# Lattice parameter a and density of crystals of space group P-6m2 that contain oxygen

VASP calculations with SCAN gave the lattice parameter a and density of the 9 crystals of space group P-6m2 that contain oxygen set out in the table. Unlike the other columns, the mean atomic mass is not a computed quantity but follows from the formula.

```json
[
  {"crystal": "La2AlBiO6", "a (Å)": 3.87, "density (g/cm³)": 6.46, "mean atomic mass (u)": 61},
  {"crystal": "Sc2AlBiO6", "a (Å)": 3.56, "density (g/cm³)": 5.42, "mean atomic mass (u)": 42},
  {"crystal": "La2YAlO6", "a (Å)": 3.80, "density (g/cm³)": 5.40, "mean atomic mass (u)": 49},
  {"crystal": "LuSc2AlO6", "a (Å)": 3.42, "density (g/cm³)": 5.40, "mean atomic mass (u)": 39},
  {"crystal": "Sc2AlInO6", "a (Å)": 3.39, "density (g/cm³)": 4.66, "mean atomic mass (u)": 33},
  {"crystal": "YSc2AlO6", "a (Å)": 3.46, "density (g/cm³)": 4.09, "mean atomic mass (u)": 30},
  {"crystal": "KCdCO3F", "a (Å)": 5.04, "density (g/cm³)": 3.94, "mean atomic mass (u)": 33},
  {"crystal": "KCdHCO3", "a (Å)": 5.28, "density (g/cm³)": 3.81, "mean atomic mass (u)": 30},
  {"crystal": "KCdCClO3", "a (Å)": 5.09, "density (g/cm³)": 3.61, "mean atomic mass (u)": 35}
]
```

Mean atomic mass and density broadly go together here: a higher mean atomic mass usually comes with a higher density. Compare KCdCClO3 and YSc2AlO6. Although KCdCClO3 has the higher mean atomic mass (35 u, with 30 u for YSc2AlO6), its density is lower, at 3.61 g/cm³ against 4.09 g/cm³. The atoms of KCdCClO3 are heavier than those of YSc2AlO6 but occupy 16.2 Å³ each against 12.2 Å³. The extra room is what makes KCdCClO3 the less dense crystal. Averaged over the 3 crystals that contain potassium, the density is 3.79 g/cm³. For the remainder the average is 5.24 g/cm³. For density, the extremes are La2AlBiO6 at 6.46 g/cm³ and KCdCClO3 at 3.61 g/cm³, the former being the highest and the latter the lowest in the set.

Whether every crystal here can actually be made is not something these calculations tell us. Some are known only on paper.